Crystals that contain fluorine: mean nearest-neighbour distance and effective hole mass

Here are mean nearest-neighbour distance and effective hole mass for 10 crystals that contain fluorine. All values come from r2SCAN calculations run in VASP.

| crystal | structure | mean nearest-neighbour distance (Å) | hole mass (mₑ) |
|---|---|---|---|
| CsKH2F4 | I422 | 1.593 | 3.019 |
| LaTeF | P6_3mc | 2.756 | 0.912 |
| AlAuPt2F12 | P-1 | 1.899 | 3.678 |
| Rb2HgF4 | I4/mmm | 2.391 | 0.856 |
| Rb2KAsF6 | Fm-3m | 2.325 | 2.072 |
| Rb2SnPbF6 | P4/mmm | 2.544 | 0.304 |
| Tl2SnPbF6 | P4/mmm | 2.523 | 0.281 |
| In2SnF6 | Fm-3m | 2.222 | 2.011 |
| CsPbF3 | cubic perovskite | 2.600 | 0.358 |
| Ag2ClF | P4/mmm | 2.543 | 0.640 |

LaTeF comes out with the largest mean nearest-neighbour distance, 2.756 Å. The smallest mean nearest-neighbour distance belongs to CsKH2F4, at 1.593 Å. Roughly speaking, effective hole mass runs against mean nearest-neighbour distance: a larger mean nearest-neighbour distance mostly goes with a smaller effective hole mass. Compare LaTeF with Tl2SnPbF6: mean nearest-neighbour distance is 2.756 Å and 2.523 Å, effective hole mass is 0.912 mₑ and 0.281 mₑ. So LaTeF has the larger mean nearest-neighbour distance but the larger effective hole mass.